Table of density and mean nearest-neighbour distance for crystals that contain oxygen

I ran MACE-MPA-0 calculations in MACE 0.3.16 for 14 crystals that contain oxygen. The table gives their density and mean nearest-neighbour distance. Unlike the other columns, the mean atomic mass is fixed by the formula.

```
crystal,structure,mean atomic mass (u),density (g/cm³),mean nearest-neighbour distance (Å)
LiMg6AlO8,P4/mmm,19.2,3.4,2.027
BeO,rock salt,12.5,3.4,1.827
Mg3ZnO4,Imm2,25.3,3.7,2.012
TiSi3O8,Pmm2,21.7,4.1,1.798
ZnAlNO,Pmc2_1,30.6,4.5,1.877
TiFe3O6,R3,31.1,4.8,1.967
La2YScO6,Pm,50.8,5.0,2.162
Sr2MnO4,I4/mmm,42.0,5.1,2.112
In2CuSnO6,P-6m2,50.8,6.5,2.033
La2TaAsO8,Cm,55.1,6.9,1.989
BaSrHfSnO6,P4/nmm,61.8,7.1,2.245
HfTeO4,Cmmm,61.7,7.5,2.121
LaGd3O6,P3m1,70.7,7.8,2.351
Ge2Bi2O7,Fd-3m,61.4,8.3,2.029
```

The largest mean nearest-neighbour distance belongs to LaGd3O6, with 2.351 Å. The smallest belongs to TiSi3O8, with 1.798 Å. Crystals with a larger mean nearest-neighbour distance mostly have a higher mean atomic mass as well. It is a tendency, not a strict rule.

Compare LiMg6AlO8 with ZnAlNO. LiMg6AlO8 has the larger mean nearest-neighbour distance of the two, 2.027 Å against 1.877 Å. Its mean atomic mass is still lower, 19.2 u against 30.6 u. Sr2MnO4 and La2TaAsO8 form a further exception. Sr2MnO4 has 2.112 Å for its mean nearest-neighbour distance and La2TaAsO8 has 1.989 Å, so the mean nearest-neighbour distance of Sr2MnO4 is larger. Even so, Sr2MnO4 has a mean atomic mass of 42.0 u, which is lower than the 55.1 u of La2TaAsO8. With 1.967 Å and 1.989 Å, TiFe3O6 and La2TaAsO8 are close in mean nearest-neighbour distance. In mean atomic mass they are not, at 31.1 u against 55.1 u.